For 15 crystals that contain zinc, band gaps were calculated with rSCAN in GPAW and are tabulated below. Relaxation of the structures was done earlier with r2SCAN. Only the mean atomic mass is not a calculated quantity, as it is set by the formula.

| crystal | mean atomic mass (u) | band gap (eV) |
|---|---|---|
| ZnF2 (fluorite) | 34.5 | 4.21 |
| ZnF2 (rutile) | 34.5 | 4.18 |
| ZnS (zinc blende) | 48.7 | 2.69 |
| Mg3Zn3Se5S (Cm) | 58.0 | 2.27 |
| Mg2ZnCdTe4 (Cm) | 92.1 | 1.90 |
| CdZnS2 (P3m1) | 60.5 | 1.75 |
| ZnCdTe2 (P3m1) | 108.2 | 1.21 |
| Zn3CdTe2S2 (Cmm2) | 78.5 | 1.14 |
| ZnIn2Te4 (I-42m) | 115.1 | 1.04 |
| TiZnCuAgS4 (I-4) | 51.6 | 0.83 |
| ZnCuAgSnS4 (I-4) | 60.5 | 0.32 |
| ZnSiN2 (P-6m2) | 30.4 | 0.00 |
| ZnCu2Pd (Heusler) | 74.7 | 0.00 |
| Zn2Ge (antifluorite) | 67.8 | 0.00 |
| LiMg2Zn (Heusler) | 30.2 | 0.00 |

The band gap and the mean atomic mass show no clear relation in this table. Crystals that contain copper (3 in all) average 0.38 eV in band gap, against 1.70 eV for the remaining ones. Some of these crystals exist only on paper, and calculations of this kind do not show which can be made.